The table below summarises the band gap and ionisation energy of 12 films with (11-20) faces. All values were obtained from PBE+D4 calculations performed in VASP 6.6.1. Prior to these calculations, all structures were relaxed using PBE.

| crystal | crystal structure | film | band gap (eV) | ionisation energy (eV) |
|---|---|---|---|---|
| CsRbI2(11-20) | R-3m | 13.5 Å | 3.36 | 5.143 |
| LiAlS2(11-20) | R3m | 9.5 Å | 2.15 | 5.941 |
| AlAgTe2(11-20) | R-3m | 8.2 Å | 2.14 | 5.540 |
| Zn3Se2S(11-20) | P3m1 | 8.0 Å | 2.02 | 5.832 |
| Zn2CdHgS4(11-20) | P3m1 | 10.0 Å | 1.49 | 5.875 |
| Al5As3P2(11-20) | R3m | 8.0 Å | 1.24 | 5.496 |
| Al2CuAgO4(11-20) | P-6m2 | 7.3 Å | 1.02 | 4.636 |
| In2SbP(11-20) | – | 9 Å, Sb at the surface | 0.85 | 4.855 |
| GaInSbAs(11-20) | P3m1 | 6.6 Å | 0.75 | 5.025 |
| In2TeC(11-20) | R3m | 6.0 Å | 0.29 | 4.635 |
| Cd2SeS(11-20) | R-3m | 7.9 Å | 0.27 | 5.174 |
| Sr2AgAuBi2(11-20) | P-6m2 | 9.8 Å | 0.26 | 3.816 |

A higher ionisation energy is, for the most part, accompanied by a larger band gap. Comparing Zn2CdHgS4(11-20) with CsRbI2(11-20) illustrates a departure from the trend. With an ionisation energy of 5.875 eV against 5.143 eV, Zn2CdHgS4(11-20) might be expected to follow the pattern, yet its band gap of 1.49 eV is smaller than the 3.36 eV found for CsRbI2(11-20). The ionisation energy of CsRbI2(11-20) (5.143 eV) is very close to that of Cd2SeS(11-20) (5.174 eV), whereas their band gaps are distinctly different, at 3.36 eV and 0.27 eV respectively.